The table lists the minimum direct gaps of 11 crystals of two elements, which we calculate with PBE0@PBE in GPAW. The crystal structures stem from an earlier PBEsol relaxation. The column for mean atomic mass follows directly from each formula and involves no calculation of the crystal.

| crystal | structure | mean atomic mass (u) | minimum direct gap (eV) |
|---|---|---|---|
| CaH2 | Pnma | 14.03 | 5.7 |
| RuS2 | Pa-3 | 55.06 | 2.7 |
| Al2Se3 | R-3c | 58.18 | 3.0 |
| Zr3N4 | I-43d | 47.10 | 3.6 |
| SrF2 | Pnma | 41.87 | 10.3 |
| MgSe | rock salt | 51.64 | 4.2 |
| SiO2 | I4_1/amd | 20.03 | 9.7 |
| LiCl | rock salt | 21.20 | 8.7 |
| Rb2Te | antifluorite | 99.51 | 3.6 |
| LiBr | CsCl type | 43.42 | 5.6 |
| SnF2 | P2_12_12_1 | 52.24 | 5.5 |

The minimum direct gap ranges from 2.7 eV for RuS2 to 10.3 eV for SrF2. Crystals with a higher mean atomic mass mostly have a smaller minimum direct gap. SrF2 and CaH2 run against this tendency: SrF2 has the higher mean atomic mass of the two (41.87 u against 14.03 u), yet its minimum direct gap, 10.3 eV, is larger than that of CaH2, 5.7 eV.